Listed below are 7 point defects in crystals that contain aluminium with their change in volume per atom, distance to the site's neighbours and maximum gap near the Fermi level, as calculated with PBE in GPAW.

```
crystal    crystal structure                      defect  change in volume (%)  mean distance to neighbours (Å)  max. gap near the Fermi level (eV)
Al5GaAs6                P3m1                       5% Si                -0.144                           2.4432                                 0.6
GaAlAs2                   Cm  Mg-doped, cell of 24 atoms                 1.244                           2.5719                                 0.7
LuAlO3                   R3m  Sn-doped, cell of 35 atoms                 0.204                           2.2507                                 1.9
AlGaSbAs                P3m1                      25% Si                -0.648                           2.4460                                 0.4
Ga3AlAs4                Amm2  Be-doped, cell of 32 atoms                -1.880                           2.2999                                 0.5
AlGa2As3                  Cm  Sn-doped, cell of 24 atoms                 3.229                           2.6618                                 0.3
Al2Ga3As5                R3m  Sn-doped, cell of 30 atoms                 2.726                           2.6877                                 0.3
```

Of the crystals listed, Sn-doped AlGa2As3 had the largest change in volume per atom, 3.229 %, and Be-doped Ga3AlAs4 had the smallest change in volume per atom, -1.880 %. A larger change in volume per atom mostly went together with a larger distance to the site's neighbours. The tendency did not hold for Sn-doped LuAlO3 and AlGaSbAs with 25% Si. With a larger change in volume per atom (0.204 % against -0.648 %), Sn-doped LuAlO3 nevertheless had the smaller distance to the site's neighbours of the two (2.2507 Å against 2.4460 Å).